Computed values for crystals of two elements: band gaps

Calculations with r2SCAN+rVV10 in the unnamed code gave the band gaps of 10 crystals of two elements, which are listed in the table. The mean atomic mass is listed for reference. It was not computed. It is fixed by the formula.

```
crystal              mean atomic mass (u)  band gap (eV)
TiS2 (P-3m1)                         37.3            0.1
MnS (F-43m)                          43.5            0.6
HgTe (P3_221)                       164.1            0.7
SrTe (CsCl type)                    107.6            0.8
Ga2S3 (Imm2)                         47.1            2.0
SnO2 (I4_1/amd)                      50.2            2.4
K2Te (antifluorite)                  68.6            2.5
PbI2 (P6_3mc)                       153.7            2.6
ZrO2 (Pbca)                          41.1            4.3
KF (Pm-3m)                           29.0            7.8
```

In this set, KF has the largest band gap: 7.8 eV. TiS2 lies at the other end, with 0.1 eV. In this table, knowing the band gap of a crystal tells you little about its mean atomic mass. The two are not clearly linked. Compare two groups. Group one: the 3 crystals that contain sulfur, with a mean band gap of 0.9 eV. Group two: the rest, with 3.0 eV.